## Table of band gaps for crystals of space group Cc

The band gaps of 12 crystals of space group Cc are tabulated below. I obtained them from calculations with PBE, carried out in VASP. I did not relax the structures in this step. They had been relaxed with PBEsol beforehand. The column with the mean atomic mass comes from the formula alone.

\begin{tabular}{lrr}
\hline
crystal & band gap (eV) & mean atomic mass (u) \\
\hline
TaNb2P3 & 0.000 & 76.6 \\
Ga2Se3 & 1.100 & 75.3 \\
GaCuSeS & 0.480 & 61.1 \\
LiAgSe3C & 0.759 & 60.6 \\
LiAsSe2 & 0.497 & 60.0 \\
GaInS3 & 1.342 & 56.1 \\
SiGe & 0.525 & 50.4 \\
VNiBiO6 & 0.158 & 46.1 \\
AlGaInN3 & 1.725 & 42.3 \\
AlInO3 & 2.357 & 38.0 \\
ZnSiS3 & 2.571 & 37.9 \\
SnCO4 & 2.372 & 32.5 \\
\hline
\end{tabular}

The band gap ranges from 0.000 eV for TaNb2P3 to 2.571 eV for ZnSiS3. I see a tendency for the band gap to run against the mean atomic mass: where the mean atomic mass is higher, the band gap is mostly smaller. I find that Ga2Se3 and VNiBiO6 break the tendency. Ga2Se3 has the higher mean atomic mass (75.3 u to 46.1 u), while its band gap, 1.100 eV, is larger than that of VNiBiO6, 0.158 eV. The 3 crystals that contain indium have a mean band gap of 1.808 eV. For the others the mean is 0.940 eV.